Here we turn to 10 films that contain aluminium, whose surface energy and mean nearest-neighbour distance were calculated with EAM. All calculations were made in LAMMPS 22 Jul 2025, and the table below sets out the results.

| crystal | crystal structure | film | surface energy (J/m²) | mean nearest-neighbour distance (Å) |
|---|---|---|---|---|
| TiAl2(001) | I4_1/amd | 18.2 Å | 1.09 | 2.822 |
| ZrAl(11-20) | WC type | 7.7 Å | 1.32 | 2.973 |
| Al3Cu(010) | R-3m | 8.4 Å | 1.17 | 2.585 |
| AlCu3(001) | Pmmn | 4.6 Å | 1.41 | 2.484 |
| Al4Cu(110) | I4/mmm | 6.0 Å | 1.08 | 2.617 |
| TiAl(110) | P4/mmm | 6.0 Å | 1.17 | 2.795 |
| AlCu(110) | P4/mmm | 9.8 Å | 1.43 | 2.577 |
| Al5Ni2(11-20) | R-3m | 4.2 Å | 1.43 | 2.535 |
| AlAg(001) | I4_1/amd | 8.4 Å | 0.99 | 2.808 |
| Al2Ni(11-20) | P-3m1 | 8.3 Å | 1.43 | 2.462 |

On the whole, the surface energy is lower where the mean nearest-neighbour distance is larger. This is a tendency, not a strict law. The tendency does not hold for ZrAl(11-20) and Al4Cu(110). Here the crystal with the larger mean nearest-neighbour distance, ZrAl(11-20) (2.973 Å against 2.617 Å), has the higher surface energy: 1.32 J/m² against 1.08 J/m². Another departure concerns AlCu(110) and AlCu3(001). Although AlCu(110) has the larger mean nearest-neighbour distance of the two, 2.577 Å as opposed to 2.484 Å, it shows the higher surface energy: 1.43 J/m² against 1.41 J/m² for AlCu3(001). A similar mean nearest-neighbour distance does not mean a similar surface energy, as Al3Cu(010) and AlCu(110) show. Their mean nearest-neighbour distance is 2.585 Å and 2.577 Å, their surface energy 1.17 J/m² and 1.43 J/m². The largest mean nearest-neighbour distance in the table belongs to ZrAl(11-20) (2.973 Å), the smallest to Al2Ni(11-20) (2.462 Å).